# A table of ionisation energy and band gap for films with (11-20) faces that contain selenium

This table gathers 16 films with (11-20) faces that contain selenium and gives the ionisation energy and band gap of each, as HSE06@PBE predicts them in GPAW. A prior relaxation with PBEsol fixes the crystal structures used here.

| crystal | crystal structure | film | ionisation energy (eV) | band gap (eV) |
|---|---|---|---|---|
| GeSnSeS(11-20) | R3m | 8.0 Å | 4.936 | 1.236 |
| Sn2PbTe2Se(11-20) | P3m1 | 4.4 Å | 4.855 | 1.412 |
| MgPbSeS(11-20) | R3m | 6.0 Å | 4.877 | 1.502 |
| AlInSe3(11-20) | R3c | 6.6 Å | 6.213 | 1.543 |
| Tl3AsSe3(11-20) | R3m | 9.8 Å | 4.994 | 1.600 |
| Zn2Cd2Te3Se(11-20) | – | 9 Å, Se at the surface | 5.824 | 2.194 |
| NaSbTeSe(11-20) | R3m | 4.2 Å | 4.904 | 2.251 |
| Pb2SeS(11-20) | P3m1 | 5.0 Å | 4.888 | 2.338 |
| Mg2SeS(11-20) | R-3m | 7.5 Å | 5.764 | 2.478 |
| Zn4TeSe2S(11-20) | P3m1 | 10.0 Å | 5.853 | 2.541 |
| CdPbSeS(11-20) | R3m | 6.1 Å | 5.636 | 2.732 |
| Zn2TeSe(11-20) | P3m1 | 8.3 Å | 6.021 | 2.792 |
| Mg3TeSeS(11-20) | P3m1 | 10.6 Å | 6.032 | 2.942 |
| Zn3Te2Se(11-20) | P3m1 | 4.2 Å | 6.041 | 3.265 |
| MgZn3Se2S2(11-20) | P3m1 | 9.8 Å | 6.529 | 3.305 |
| Y3Al3Se2O7(11-20) | – | 8 Å, Se at the surface | 7.620 | 3.792 |

- Crystals with a higher ionisation energy mostly have a larger band gap as well.
- Compare AlInSe3(11-20) with CdPbSeS(11-20). The ionisation energy is higher for AlInSe3(11-20), 6.213 eV against 5.636 eV, and still the band gap of AlInSe3(11-20) is smaller: 1.543 eV against 2.732 eV.
- Compare GeSnSeS(11-20) and Pb2SeS(11-20): almost equal in ionisation energy (4.936 eV and 4.888 eV), they part ways in band gap (1.236 eV and 2.338 eV).
- Y3Al3Se2O7(11-20) has the highest ionisation energy in the table, 7.620 eV, while Sn2PbTe2Se(11-20) has the lowest, 4.855 eV.